**Calculated Fermi velocities for crystals that contain phosphorus**

Listed below are the Fermi velocities of 7 crystals that contain phosphorus. The values were calculated with GPAW at the r2SCAN level. The geometries used here were obtained from an earlier relaxation with PBE. Unlike the other quantities, the mean atomic mass is fixed by the chemical formula and requires no calculation.

| crystal | structure | mean atomic mass (u) | mean Fermi velocity (×10⁵ m/s) |
|---|---|---|---|
| CoNiPI | P3m1 | 68.9 | 3.2 |
| Co2PI | P-6m2 | 68.9 | 3.2 |
| Nb2AsP | Imm2 | 72.9 | 3.3 |
| ZnSiAsP | R3m | 49.8 | 4.4 |
| GaAuAsP | R3m | 93.1 | 6.4 |
| In2AsP | R-3m | 83.9 | 6.5 |
| HfP | rock salt | 104.7 | 9.1 |

A broad positive correlation between Fermi velocity and mean atomic mass is observed, with a higher Fermi velocity mostly going together with a higher mean atomic mass. An exception is provided by ZnSiAsP and CoNiPI: ZnSiAsP has the higher Fermi velocity (4.4 ×10⁵ m/s against 3.2 ×10⁵ m/s), yet its mean atomic mass is lower (49.8 u against 68.9 u).

It should be kept in mind that such calculations do not show whether every one of these crystals can be made. Some of them exist only on paper.